Band gap and mean nearest-neighbour distance of crystals of space group Pm, a worked exercise

Consider the following 7 crystals of space group Pm. Their band gap and mean nearest-neighbour distance were calculated using CP2K at the LDA level, and the results are given in the table. We should add that the mean atomic mass comes from the formula of each crystal rather than from the calculations. As a rule, LDA gives band gaps that are smaller than those measured.

```json
[
  {"crystal": "Ga2In2BiSbAs2", "band gap (eV)": 0.0, "mean atomic mass (u)": 106.21, "mean nearest-neighbour distance (Å)": 2.54},
  {"crystal": "SiGe5Sb8", "band gap (eV)": 0.0, "mean atomic mass (u)": 97.52, "mean nearest-neighbour distance (Å)": 2.66},
  {"crystal": "Sc2SbAsTe2Se4", "band gap (eV)": 0.3, "mean atomic mass (u)": 85.77, "mean nearest-neighbour distance (Å)": 2.70},
  {"crystal": "Al2In2BiP3", "band gap (eV)": 0.0, "mean atomic mass (u)": 73.19, "mean nearest-neighbour distance (Å)": 2.47},
  {"crystal": "ZrTiSnPb3O9", "band gap (eV)": 2.6, "mean atomic mass (u)": 68.23, "mean nearest-neighbour distance (Å)": 2.03},
  {"crystal": "Ti5NiSiPbB", "band gap (eV)": 0.0, "mean atomic mass (u)": 60.46, "mean nearest-neighbour distance (Å)": 2.39},
  {"crystal": "ScAl2GaP4", "band gap (eV)": 1.5, "mean atomic mass (u)": 36.57, "mean nearest-neighbour distance (Å)": 2.36}
]
```

The mean atomic mass and the mean nearest-neighbour distance broadly rise together: the crystals with a higher mean atomic mass are, for the most part, those with a larger mean nearest-neighbour distance. Compare Ga2In2BiSbAs2 with Sc2SbAsTe2Se4: Ga2In2BiSbAs2 has the higher mean atomic mass, 106.21 u as against 85.77 u, and yet its mean nearest-neighbour distance (2.54 Å) is smaller than that of Sc2SbAsTe2Se4 (2.70 Å).